# A survey of crystals that contain germanium: computed effective electron mass and volume per atom

Calculations with Quantum ESPRESSO at the PBE+D3(BJ) level supply the effective electron mass and volume per atom of the 10 crystals that contain germanium assembled in the table.

```
crystal	electron mass (mₑ)	volume per atom (Å³)
Ge2CO2 (I-4m2)	0.284	12.20
ZnGeN2 (R-3m)	0.399	9.55
GeSnS4 (P2/m)	0.519	20.95
BaGeCO (P3m1)	0.139	17.69
CdGeBr6 (R3)	0.538	29.46
Hg2GeO4 (Fddd)	0.470	15.24
GeSn3S8 (P2/m)	0.511	21.73
SiGeN2 (P3m1)	0.512	13.19
Si3GeO8 (Cmmm)	0.423	8.31
SiGeAs2Cl2 (C2)	0.595	29.34
```

The volume per atom spans the range from 8.31 Å³ for Si3GeO8 to 29.46 Å³ for CdGeBr6. The data suggest that the volume per atom is generally larger in crystals whose effective electron mass is larger. One pair that goes against it is Si3GeO8 and BaGeCO. Although Si3GeO8 has the larger effective electron mass, 0.423 mₑ compared with 0.139 mₑ, its volume per atom of 8.31 Å³ is smaller than the 17.69 Å³ of BaGeCO. GeSn3S8 and SiGeN2 have nearly the same effective electron mass, 0.511 mₑ and 0.512 mₑ, but clearly different volumes per atom, 21.73 Å³ and 13.19 Å³.